For this exercise we calculated the lattice parameter a and density of 7 crystals of space group Pm-3m that contain boron with MACE-MPA-0, using MACE, and collected the results in the table. The mean atomic mass in the table is not a result of the calculations. It follows from the formula alone.

| crystal | a (Å) | mean atomic mass (u) | density (g/cm³) |
|---|---|---|---|
| Mg3InB | 4.60 | 40 | 3.4 |
| GdRh3B | 4.22 | 95 | 10.5 |
| CeIr3B | 4.27 | 146 | 15.6 |
| B4PN3 | 3.88 | 15 | 3.3 |
| CeB6 | 4.12 | 29 | 4.9 |
| Ti3AlB | 4.23 | 36 | 4.0 |
| GdPd3B | 4.33 | 97 | 10.0 |

Crystals with a larger lattice parameter a mostly have a higher mean atomic mass as well, although this is a tendency rather than a strict rule. Mg3InB and CeIr3B go against this. The lattice parameter a is larger for Mg3InB (4.60 Å) than for CeIr3B (4.27 Å), whereas the mean atomic mass of Mg3InB, 40 u, is lower than that of CeIr3B, 146 u. GdRh3B (4.22 Å) and Ti3AlB (4.23 Å) are close in lattice parameter a, yet they stand well apart in mean atomic mass, at 95 u and 36 u.